Mean nearest-neighbour distance, band gap and lattice parameter c across crystals of space group P6_3/m

The table below lists 10 crystals of space group P6_3/m with their mean nearest-neighbour distance, band gap and lattice parameter c, all of them calculated with r2SCAN in GPAW 26.7.0.

| crystal | mean nearest-neighbour distance (Å) | band gap (eV) | c (Å) |
|---|---|---|---|
| Ge3As4 | 2.47 | 0.000 | 4.04 |
| Ta3Te4 | 2.81 | 0.000 | 3.63 |
| Nb3Te4 | 2.80 | 0.000 | 3.66 |
| V3S4 | 2.34 | 0.000 | 3.25 |
| Ge3P4 | 2.34 | 0.000 | 3.82 |
| BBr3 | 2.37 | 0.261 | 3.15 |
| Sn3N4 | 2.02 | 0.575 | 3.43 |
| BiBr3 | 2.92 | 3.016 | 3.90 |
| LaBr3 | 3.11 | 3.615 | 4.51 |
| Si3N4 | 1.74 | 5.038 | 2.91 |

There is a tendency here: where the mean nearest-neighbour distance is larger, the lattice parameter c is usually larger too. An exception is Ta3Te4: its mean nearest-neighbour distance is larger than that of Ge3As4 (2.81 Å against 2.47 Å), yet its lattice parameter c is smaller (3.63 Å against 4.04 Å). LaBr3 comes out with the largest lattice parameter c in the table, 4.51 Å, while Si3N4 has the smallest, 2.91 Å.